The band gaps given here for 14 crystals of space group P-3m1 that contain oxygen came from r2SCAN calculations run in GPAW 26.7.0. Unlike the other columns, the mean atomic mass came directly from the formula of each crystal.

| crystal | mean atomic mass (u) | band gap (eV) |
|---|---|---|
| ReMo2O9 | 43.51 | 0.000 |
| ReW2O9 | 58.16 | 0.000 |
| ZnCu2O3 | 40.08 | 0.000 |
| ZnSn2O3 | 58.47 | 0.000 |
| BaSr2Nb3O9 | 49.02 | 0.000 |
| ZnCd2O3 | 56.37 | 0.319 |
| HfTi2Pb3O9 | 69.32 | 2.441 |
| SnSiO4 | 35.13 | 2.541 |
| Sr3HfTi2O9 | 45.41 | 2.692 |
| Sr4Nb2O9 | 45.35 | 3.527 |
| Ba3Ta2ZnO9 | 65.55 | 3.929 |
| Ba3SrTa2O9 | 67.03 | 3.938 |
| Mg2GeO4 | 26.46 | 4.301 |
| ZrSiO4 | 30.55 | 4.344 |

In this set, the band gap did not follow the mean atomic mass in any clear way.